Calculated band gaps of crystals of space group P3m1 that contain germanium

The following table holds calculated values of the band gaps for 6 crystals of space group P3m1 that contain germanium. The calculations were done with HSE06 in the unnamed code. The calculations were done on structures that had previously been relaxed with PBE. The column with the mean atomic mass is given by the formula alone and is not a calculated result.

```
crystal,band gap (eV),mean atomic mass (u)
Si5Ge,1.11,35.5
ZnGeO2,1.63,42.5
Si7Ge5,0.78,46.6
SnGeSiC,0.00,57.9
SiGe2Sn,0.00,73.0
GeSn2Te2Se,0.61,107.4
```

- The band gap and the mean atomic mass broadly run in opposite directions: the crystals with a larger band gap mostly have a lower mean atomic mass.
- Against this tendency, GeSn2Te2Se has a larger band gap than SnGeSiC (0.61 eV against 0.00 eV) and still a higher mean atomic mass (107.4 u against 57.9 u).
- Averaged over the 3 crystals that contain tin, the band gap comes to 0.20 eV. The other crystals give a mean of 1.17 eV.